Table of elastic constant C13, minimum optical phonon frequency and shear modulus for crystals of four elements

This table gathers calculated elastic constant C13, minimum optical phonon frequency and shear modulus for 8 crystals of four elements. The calculations were done in UPET 0.3.1 with PET-OMat-S+D3(BJ).

| crystal | C13 (GPa) | min. optical phonon at Γ (cm⁻¹) | shear modulus (GPa) |
|---|---|---|---|
| Li2TiWO6 (R3) | 79.56 | 163.6 | 79.73 |
| MgCd2Te2Se (P3m1) | 29.28 | 21.9 | 12.48 |
| LiYNCl (R3m) | 20.80 | 120.1 | 27.94 |
| ZrHfSnSe6 (P3m1) | 11.91 | 21.1 | 24.25 |
| Ga2CdPbAs4 (I-42m) | 43.37 | 39.4 | 24.38 |
| Y2Ni2SiTe (R3m) | 72.73 | 106.2 | 54.84 |
| ScSbTe2S (R3m) | 21.36 | 53.7 | 24.35 |
| Li2ZrWO6 (R3) | 84.62 | 152.2 | 77.39 |

The minimum optical phonon frequency spans from 21.1 cm⁻¹ for ZrHfSnSe6 to 163.6 cm⁻¹ for Li2TiWO6. As a rule of thumb for this table, the minimum optical phonon frequency is higher in crystals whose shear modulus is higher. The tendency does not hold everywhere. Compare ZrHfSnSe6 and MgCd2Te2Se: the shear modulus is 24.25 GPa for ZrHfSnSe6 and 12.48 GPa for MgCd2Te2Se, while the minimum optical phonon frequency is 21.1 cm⁻¹ for ZrHfSnSe6 and 21.9 cm⁻¹ for MgCd2Te2Se, so the minimum optical phonon frequency of ZrHfSnSe6 is lower. If we split the table, the 3 crystals that contain lithium come to a mean minimum optical phonon frequency of 145.3 cm⁻¹, compared with 48.5 cm⁻¹ for the others.